**Films with (11-20) faces that contain carbon, calculated ionisation energy and electron affinity**

Ionisation energy and electron affinity were calculated for 8 films with (11-20) faces that contain carbon with WC in SIESTA and are collected below. Before the runs, all structures had been relaxed with PBEsol.

```
crystal         crystal structure   film  ionisation energy (eV)  electron affinity (eV)
In2TeC(11-20)                 R3m  7.9 Å                   4.781                    4.05
Ga2CO(11-20)                  R3m  6.6 Å                   5.061                    4.94
Ga3InC3(11-20)              P-6m2  3.4 Å                   4.524                    4.00
SnGeSiC(11-20)                R3m  7.4 Å                   4.463                    4.34
VGaC2(11-20)               P6_3mc  6.6 Å                   4.375                    3.87
WSiC2(11-20)                  R3m  6.2 Å                   4.645                    4.55
Al2TeC(11-20)                 R3m  5.4 Å                   4.230                    4.16
Al4C3(11-20)                 R-3m  6.7 Å                   4.715                    3.31
```

The table gives no clear link between electron affinity and ionisation energy. Range of ionisation energy: from 4.230 eV for Al2TeC(11-20) to 5.061 eV for Ga2CO(11-20).